## Calculated volume per atom and minimum optical phonon frequency of crystals of space group I-4m2

The following table presents calculated values of the volume per atom and minimum optical phonon frequency for 18 crystals of space group I-4m2. The calculations were performed in UPET 0.3.1 with PET-MAD-S 1.6.

| crystal | volume per atom (Å³) | min. optical phonon at Γ (cm⁻¹) |
|---|---|---|
| SnBN2Cl | 13.4 | 152.45 |
| TiGaAgRu | 15.1 | 131.30 |
| Si5Ge | 20.6 | 122.69 |
| In5Sb4As | 33.6 | 37.57 |
| In2CuSbS2 | 25.3 | 34.56 |
| Zn4HgS5 | 20.8 | 24.92 |
| Hg5TeSe4 | 30.9 | 21.66 |
| Ga2InSb2N | 23.5 | 15.55 |
| AlGa2SbN2 | 15.9 | −44.35 |
| Zn4SnS5 | 21.8 | −52.59 |
| In4Te2SeS | 27.1 | −67.72 |
| W4SN | 13.8 | −114.20 |
| GeSb2Te4 | 31.8 | −117.74 |
| GeSb2Te2Se2 | 29.6 | −120.42 |
| GaGeSbS4 | 21.3 | −168.05 |
| GeSb2S4 | 23.2 | −196.25 |
| YSc2AlN4 | 11.6 | −225.23 |
| ZrHfW2N4 | 10.9 | −260.70 |

There is no evident relation in this table between the volume per atom of a crystal and its minimum optical phonon frequency. A mean volume per atom of 29.9 Å³ is found for the 4 crystals that contain tellurium, compared with 19.3 Å³ for the rest of the table. The largest volume per atom in the table belongs to In5Sb4As, at 33.6 Å³, while the smallest is that of ZrHfW2N4, at 10.9 Å³.

By convention, imaginary phonon frequencies are reported in the table as negative numbers. Any such value signifies that the structure is unstable in this form. The present calculations say nothing about whether each crystal can be synthesised, and certain of them exist only on paper.